**Band gap, density and lattice parameter a of crystals of space group I-4m2 that contain selenium**

For this table I ran Quantum ESPRESSO 7.5 with LDA on 9 crystals of space group I-4m2 that contain selenium and took their band gap, density and lattice parameter a from the output.

\begin{tabular}{lrrr}
\hline
crystal & band gap (eV) & density (g/cm³) & a (Å) \\
\hline
Hg3Te2Se & 0.00 & 8.18 & 4.4906 \\
GeSb2Se4 & 0.00 & 6.04 & 5.6067 \\
CaMoSe2Cl & 0.00 & 4.38 & 3.8700 \\
ZrTiSe4 & 0.00 & 5.56 & 5.1357 \\
Sc2SeS2 & 0.27 & 3.39 & 3.7747 \\
Cd4HgSeS4 & 0.43 & 5.80 & 4.1163 \\
Cd4SnSeS4 & 0.50 & 4.97 & 4.1469 \\
Cd4PbSeS4 & 0.95 & 5.49 & 4.1648 \\
MgCd4SeS4 & 1.06 & 4.72 & 4.0904 \\
\hline
\end{tabular}

I get the largest lattice parameter a for GeSb2Se4 (5.6067 Å) and the smallest lattice parameter a for Sc2SeS2 (3.7747 Å). Where the density is higher, the lattice parameter a is mostly larger as well. I'd point out Cd4HgSeS4 and Cd4PbSeS4 as a counterexample. Cd4HgSeS4 has a density of 5.80 g/cm³ and Cd4PbSeS4 one of 5.49 g/cm³, while their lattice parameters a are 4.1163 Å and 4.1648 Å, so the lattice parameter a of Cd4HgSeS4 is smaller. I averaged the lattice parameter a separately: 4.0586 Å for the 5 crystals that contain sulfur, and 4.7758 Å for the rest. Keep in mind that a calculation like this does not show whether each crystal can be made, and a few exist only on paper.